For this numerical experiment the volume per atom and density of 10 crystals of space group C2/m were calculated with PET-MAD-S 1.6, using UPET, and the results are collected in the following table. Unlike the other columns, the mean atomic mass was not calculated but derived from the formula of each crystal.

```
crystal,volume per atom (Å³),density (g/cm³),mean atomic mass (u)
Sn2TeSe,29.92,6.16,111.00
SbAsTe2S,29.29,5.49,96.79
CdSn5Se6,26.74,6.11,98.32
KAg3Se2,24.26,5.94,86.77
NaLi5Br2Cl4,19.00,2.62,29.94
Ti6Al5Ga,15.99,4.26,40.99
Al2WMo,15.16,9.14,83.44
Al2Cu,14.20,4.58,39.17
ZnCu2,12.16,8.76,64.16
NbMo3N4,10.22,8.87,54.60
```

A general tendency emerges from the data, in that a higher mean atomic mass is usually found in crystals with a larger volume per atom. Not all crystals follow the trend, as NaLi5Br2Cl4 and ZnCu2 show. The volume per atom is larger for NaLi5Br2Cl4 (19.00 Å³ versus 12.16 Å³), but the mean atomic mass of NaLi5Br2Cl4, 29.94 u, is lower than that of ZnCu2, 64.16 u. Of all the crystals listed, Sn2TeSe shows the largest volume per atom (29.92 Å³) and NbMo3N4 the smallest (10.22 Å³).